# Mean nearest-neighbour distance and density of crystals that contain rhenium

We calculated the mean nearest-neighbour distance and density of 16 crystals that contain rhenium with PBEsol, running the calculations in VASP 6.6.1. The table gathers the results. Unlike the other values, the mean atomic mass is simply worked out from the formula of each crystal.

```
crystal,structure,mean nearest-neighbour distance (Å),mean atomic mass (u),density (g/cm³)
Li2IrReO6,R3,1.920,48.8,8.23
Na5ReO6,C2/m,2.076,33.1,4.58
NiReGe,half-Heusler,2.420,105.8,12.09
ReWTeSe9,P3m1,2.477,100.7,6.78
Re3Sb2S3,P-62m,2.488,112.3,10.51
TaRe3Te4S4,R3m,2.489,114.9,8.84
ReSnTe2S2,Imm2,2.519,104.0,6.34
V3Re,P4/mmm,2.581,84.8,10.64
V2RuRe,Heusler,2.588,97.3,12.10
NbReSi2Ge2,Cm,2.637,80.1,9.27
ReTe2,Pa-3,2.669,147.1,10.79
Os7Re,P-6m2,2.670,189.7,22.55
TiRe2Mo,Heusler,2.679,129.1,14.47
HfRe2,P6_3/mmc,2.717,183.6,18.13
Re2W,P-3m1,2.746,185.4,20.47
Hf4TaNb3Re4,P2/m,2.800,159.9,14.74
```

- As a rough rule, crystals with a larger mean nearest-neighbour distance also tend to have a higher density.
- The trend breaks for ReSnTe2S2 and NiReGe: ReSnTe2S2 has a larger mean nearest-neighbour distance (2.519 Å, against 2.420 Å for NiReGe), but the density of ReSnTe2S2 is lower, at 6.34 g/cm³ against 12.09 g/cm³.
- A mean density of 8.19 g/cm³ for the 4 crystals that contain tellurium stands against 13.15 g/cm³ for all the others.